Calculated density of states near the Fermi level, maximum atomic spin moment and band gap are given below for 6 single layers. All values were obtained with PBE using PySCF 2.15.1. These calculations start from structures that had already been relaxed with PBEsol.

| crystal | DOS within 0.2 eV of the Fermi level (states/eV per atom) | max. spin moment of an atom (μB) | band gap (eV) |
|---|---|---|---|
| VTe2 | 0.555 | 1.13 | 0.000 |
| VAlTe4 | 0.586 | 1.62 | 0.000 |
| CrTe2 | 0.539 | 3.07 | 0.000 |
| FeBiSbTe4 | 0.580 | 3.30 | 0.000 |
| VMn2SbS5 | 0.440 | 4.60 | 0.000 |
| VMn2SbSe5 | 0.462 | 4.67 | 0.000 |

- On the whole, the maximum atomic spin moment tends to be smaller where the density of states near the Fermi level is higher.
- Compare VAlTe4 and VTe2: the density of states near the Fermi level is higher for VAlTe4 (0.586 states/eV per atom as opposed to 0.555 states/eV per atom), yet the maximum atomic spin moment of VAlTe4 is larger, at 1.62 μB against 1.13 μB.
- The maximum atomic spin moment ranges from 1.13 μB for VTe2 to 4.67 μB for VMn2SbSe5.
- The 3 crystals that contain antimony have a mean maximum atomic spin moment of 4.19 μB. For the remainder the mean is 1.94 μB.